## Table of defect formation energy and maximum shift of a host atom for point defects in crystals that contain zirconium

The table covers 9 point defects in crystals that contain zirconium. Their defect formation energy and maximum shift of a host atom were not measured but calculated, using LDA as implemented in CP2K.

| crystal | crystal structure | defect | defect formation energy (eV) | max. shift of a host atom (Å) |
|---|---|---|---|---|
| Zr4Co7Ge6 | Im-3m | Zr-on-Co antisite (6-fold site), cell of 34 atoms | 1.0 | 0.11 |
| ZrSnSe2S2 | P3m1 | Se vacancy (next to 3 Zr), cell of 23 atoms | 3.4 | 0.11 |
| ZrSn3O8 | Immm | O vacancy (site 3 of 3), cell of 23 atoms | 4.6 | 0.36 |
| ZrMoTe2Se2 | Pm | Mo vacancy, cell of 23 atoms | 3.4 | 0.41 |
| ZrBr3 | P6_3/mcm | Br vacancy, cell of 23 atoms | 1.8 | 0.15 |
| ZrTe2 | CdI2 type | Te interstitial, cell of 28 atoms | 3.2 | 0.37 |
| ZrTiSe2S2 | P-3m1 | S-on-Se antisite, cell of 24 atoms | -0.6 | 0.02 |
| ZrTiSi4 | Amm2 | Zr-on-Ti antisite, cell of 30 atoms | -0.1 | 0.07 |
| ZrSe2 | CdI2 type | Se-on-Zr antisite, cell of 27 atoms | 0.8 | 0.06 |

- At the two ends of the range of maximum shift of a host atom stood the Mo vacancy in ZrMoTe2Se2 with 0.41 Å and the S-on-Se antisite in ZrTiSe2S2 with 0.02 Å.
- Where the defect formation energy was higher, the maximum shift of a host atom was mostly larger too.
- Not every pair followed it. The Se vacancy in ZrSnSe2S2 had a higher defect formation energy than the Br vacancy in ZrBr3 (3.4 eV against 1.8 eV), but a maximum shift of a host atom of 0.11 Å, which was smaller than the 0.15 Å of the Br vacancy in ZrBr3.

All defects were treated as neutral. Their energies refer to atoms exchanged with the pure elements.